Please find below the Poisson's ratio and Drude plasma energy of 13 crystals with the Heusler structure, which I calculated with PBEsol in VASP.

| crystal | Poisson's ratio | Drude plasma energy (eV) |
|---|---|---|
| Li2TiAl | 0.18 | 3.458 |
| Al2CoRu | 0.26 | 5.676 |
| MnFeRh2 | 0.30 | 3.878 |
| Al2NiRu | 0.30 | 4.943 |
| TiAlRu2 | 0.31 | 4.924 |
| Al2CoCu | 0.31 | 6.213 |
| MnCo2Sb | 0.32 | 5.105 |
| Mg2AgAu | 0.33 | 8.218 |
| TaNbMo2 | 0.33 | 8.260 |
| Li2InCu | 0.33 | 7.924 |
| LiGa2Ru | 0.34 | 6.649 |
| Fe2CoRh | 0.34 | 5.501 |
| LiAg2Sn | 0.37 | 7.104 |

- The Poisson's ratio is highest for LiAg2Sn and lowest for Li2TiAl, at 0.37 and 0.18.
- There is a general tendency for the Poisson's ratio to be higher where the Drude plasma energy is higher.
- This does not hold for Al2CoRu and TiAlRu2. The Drude plasma energy of Al2CoRu is higher, at 5.676 eV against 4.924 eV, but its Poisson's ratio is lower, at 0.26 against 0.31.
- Another exception is TaNbMo2, whose Drude plasma energy of 8.260 eV is higher than that of LiAg2Sn (7.104 eV), while its Poisson's ratio (0.33) is nonetheless lower than the value for LiAg2Sn (0.37).
- The 5 crystals that contain aluminium have a mean Poisson's ratio of 0.27, the others one of 0.33.